**Transverse speed of sound and elastic constant C44 across crystals that contain lanthanum**

Here are 8 crystals that contain lanthanum with their transverse speed of sound and elastic constant C44. The values come from LDA calculations run in the unnamed code.

| crystal | transverse speed of sound (km/s) | C44 (GPa) |
|---|---|---|
| BaLaTi2O6 (Fm-3m) | 4.2 | 103.30 |
| LaFeO3 (cubic perovskite) | 3.6 | 96.46 |
| LaNbSiGeO8 (I-4m2) | 3.7 | 64.40 |
| LaNbSi2O8 (I-4m2) | 3.8 | 59.41 |
| LaNbGe2O8 (I-4m2) | 3.4 | 54.03 |
| LaH2 (fluorite) | 2.4 | 47.51 |
| BaLaZr2O6 (Fm-3m) | 3.0 | 31.30 |
| LaCo2Ge (R-3m) | 2.3 | 23.28 |

The elastic constant C44 runs from 23.28 GPa for LaCo2Ge up to 103.30 GPa for BaLaTi2O6. There is a rough trend. A higher elastic constant C44 usually comes with a higher transverse speed of sound. LaFeO3 and LaNbSi2O8 go against this. LaFeO3 has the higher elastic constant C44 of the two (96.46 GPa against 59.41 GPa), yet its transverse speed of sound is lower: 3.6 km/s against 3.8 km/s.